For this screening we calculated the maximum zone-centre phonon frequency without LO shift and Poisson's ratio of 14 crystals that contain ruthenium using PBEsol as implemented in VASP, and the results are collected in the table.

\begin{tabular}{lrrr}
\hline
crystal & structure & max. phonon at Γ, no LO shift (cm⁻¹) & Poisson's ratio \\
\hline
RuGeO4 & Cmmm & 779.8 & 0.302 \\
LiRuN & P6\_3mc & 654.7 & 0.354 \\
Al2Ru & Fddd & 470.2 & 0.246 \\
Ru4Si3Ge & R3 & 437.1 & 0.296 \\
Ru2SiGe & P2\_1 & 427.9 & 0.298 \\
NiRu2Si2Ge & P4/mmm & 413.6 & 0.338 \\
AlCoNiRu & F-43m & 347.5 & 0.348 \\
ZrAl2Ru & F-43m & 342.5 & 0.379 \\
AlRu2Mo3 & P4/mmm & 341.8 & 0.293 \\
Al2Ru & antifluorite & 326.8 & 0.356 \\
CaRu2Ge2 & I4/mmm & 287.0 & 0.306 \\
CuRu3 & Pmm2 & 258.0 & 0.322 \\
Ru2WMo & P4/mmm & 219.9 & 0.319 \\
RhRu3 & Cu3Au type & 181.9 & 0.230 \\
\hline
\end{tabular}

There is no clear link between the maximum zone-centre phonon frequency without LO shift and the Poisson's ratio in these results. Take ZrAl2Ru and AlRu2Mo3. Their maximum zone-centre phonon frequency without LO shift is almost the same, 342.5 cm⁻¹ and 341.8 cm⁻¹, but the Poisson's ratio comes out clearly different, 0.379 and 0.293.